**Computed band gaps of some crystals that contain silicon**

Calculations with mBJ in VASP give the band gaps of the 11 crystals that contain silicon collected in the table. The geometries were not relaxed with the method used here but beforehand with r2SCAN. The column for mean atomic mass is included for comparison. It is fixed by the formula rather than obtained from the calculations.

| crystal | structure | band gap (eV) | mean atomic mass (u) |
|---|---|---|---|
| Si3Sn2 | C2/m | 0.8 | 64.33 |
| Hf2SiSnO8 | Imm2 | 4.3 | 52.65 |
| Si5Ge3 | Cm | 1.0 | 44.79 |
| ZrHfSi2O8 | P2 | 4.9 | 37.82 |
| LuScSi2O7 | C2/c | 5.5 | 35.28 |
| Ca6Si2SO | C2/m | 1.0 | 34.47 |
| ZrSiGeO6 | P2 | 6.5 | 31.99 |
| RbAlSiO4 | P6_3 | 7.4 | 29.22 |
| Si3GeO8 | C2/m | 5.7 | 23.74 |
| KAlSiO4 | P6_3 | 7.6 | 22.59 |
| SiO2 | P4_12_12 | 8.8 | 20.03 |

Of all the crystals listed, SiO2 has the largest band gap (8.8 eV) and Si3Sn2 the smallest (0.8 eV). Crystals with a higher mean atomic mass mostly have a smaller band gap. Not every pair fits, however. For ZrHfSi2O8 and Ca6Si2SO the mean atomic mass is 37.82 u and 34.47 u, and the band gap is 4.9 eV and 1.0 eV, so the higher mean atomic mass here goes with the larger band gap.